# Films with (001) faces: ionisation energy and band gap

This table covers 15 films with (001) faces. Their ionisation energy and band gap were calculated with PBEsol using VASP.

```json
[
  {"crystal": "LiScTe4(001)", "crystal structure": "P2_1/c", "film": "10.4 Å", "ionisation energy (eV)": 4.96, "band gap (eV)": 0.5},
  {"crystal": "RuSe2(001)", "crystal structure": "Pa-3", "film": "9.0 Å", "ionisation energy (eV)": 4.97, "band gap (eV)": 0.6},
  {"crystal": "Si(001)", "crystal structure": "diamond", "film": "21.7 Å, H-capped", "ionisation energy (eV)": 4.76, "band gap (eV)": 0.7},
  {"crystal": "Ta3N5(001)", "crystal structure": "Cmcm", "film": "5.1 Å", "ionisation energy (eV)": 5.22, "band gap (eV)": 0.7},
  {"crystal": "Ge(001)", "crystal structure": "diamond", "film": "12.8 Å, H-capped", "ionisation energy (eV)": 4.55, "band gap (eV)": 0.9},
  {"crystal": "In2O3(001)", "crystal structure": "C2/m", "film": "6.6 Å", "ionisation energy (eV)": 6.70, "band gap (eV)": 0.9},
  {"crystal": "GeSnO4(001)", "crystal structure": "P2_1/c", "film": "7.6 Å", "ionisation energy (eV)": 7.28, "band gap (eV)": 1.0},
  {"crystal": "NaMgSb(001)", "crystal structure": "P4/nmm", "film": "7.6 Å", "ionisation energy (eV)": 3.19, "band gap (eV)": 1.3},
  {"crystal": "YGaO3(001)", "crystal structure": "C2/m", "film": "18.1 Å", "ionisation energy (eV)": 6.69, "band gap (eV)": 1.6},
  {"crystal": "Mg2ZnO3(001)", "crystal structure": "I4/mmm", "film": "6.3 Å", "ionisation energy (eV)": 4.58, "band gap (eV)": 2.1},
  {"crystal": "TiO2(001)", "crystal structure": "P2_1/c", "film": "12.3 Å", "ionisation energy (eV)": 7.62, "band gap (eV)": 2.6},
  {"crystal": "SiGeO4(001)", "crystal structure": "P2_1", "film": "21.1 Å", "ionisation energy (eV)": 8.08, "band gap (eV)": 2.8},
  {"crystal": "CaO(001)", "crystal structure": "rock salt", "film": "7.2 Å", "ionisation energy (eV)": 4.09, "band gap (eV)": 2.9},
  {"crystal": "Y2HfO5(001)", "crystal structure": "Cmcm", "film": "10.8 Å", "ionisation energy (eV)": 4.43, "band gap (eV)": 3.1},
  {"crystal": "ZrGeO4(001)", "crystal structure": "I4_1/a", "film": "10.5 Å", "ionisation energy (eV)": 7.53, "band gap (eV)": 3.9}
]
```

Across these crystals, band gaps and ionisation energies vary without evident connection. In this set the ionisation energy is highest for SiGeO4(001) (8.08 eV) and lowest for NaMgSb(001) (3.19 eV). Among the 9 crystals that contain oxygen, the ionisation energy averages 6.33 eV. The remaining crystals average 4.61 eV.